**Computed mean nearest-neighbour distance, maximum zone-centre phonon frequency without LO shift and elastic constant C44 across crystals that contain gallium**

Below are 7 crystals that contain gallium with their mean nearest-neighbour distance, maximum zone-centre phonon frequency without LO shift and elastic constant C44, as calculated using UPET 0.3.1 with PET-OMat-S.

| crystal | mean nearest-neighbour distance (Å) | max. phonon at Γ, no LO shift (cm⁻¹) | C44 (GPa) |
|---|---|---|---|
| GaAs (Pa-3) | 2.45 | 235 | 35.6 |
| Ga2BP3 (I-4m2) | 2.21 | 638 | 75.6 |
| GaPb6Bi (R-3m) | 3.38 | 63 | 3.6 |
| LaGa5Ir (P4/mmm) | 2.75 | 212 | 57.4 |
| Ga4InBi5 (R3m) | 2.81 | 170 | 14.7 |
| GaFe2Co3 (P4/mmm) | 2.46 | 284 | 118.4 |
| Mn4GaCo2Si (P-4m2) | 2.45 | 340 | 136.6 |

- Crystals with a higher elastic constant C44 mostly have a higher maximum zone-centre phonon frequency without LO shift as well, though not in every case.
- Against the tendency, LaGa5Ir shows a higher elastic constant C44 than GaAs (57.4 GPa vs. 35.6 GPa), while its maximum zone-centre phonon frequency without LO shift is lower (212 cm⁻¹ vs. 235 cm⁻¹).
- At the top of the elastic constant C44 range sits Mn4GaCo2Si with 136.6 GPa. At the bottom is GaPb6Bi with 3.6 GPa.